The table that follows gives calculated values of formation energy and band gap for 8 crystals of space group Cm. All calculations were run in Quantum ESPRESSO 7.5 with PBE.

| crystal | formation energy (eV/atom) | band gap (eV) |
|---|---|---|
| Hf3GeO8 | -2.91 | 3.010 |
| ZrHfGe2O8 | -2.44 | 2.805 |
| LuIn3O6 | -1.99 | 1.485 |
| Al4In2As5P | -0.41 | 1.071 |
| Hf2WMoO10 | -2.54 | 0.579 |
| SiGe | 0.02 | 0.522 |
| Al4Ga4P7N | -0.47 | 0.284 |
| In6As5P | -0.24 | 0.000 |

The formation energy ranges from -2.91 eV/atom for Hf3GeO8 to 0.02 eV/atom for SiGe. Broadly speaking, formation energy and band gap move in opposite directions: the crystals whose formation energy is higher mostly show a smaller band gap. The tendency is not without exceptions. Thus LuIn3O6 has a higher formation energy than Hf2WMoO10 (-1.99 eV/atom against -2.54 eV/atom), yet its band gap is larger: 1.485 eV compared with 0.579 eV.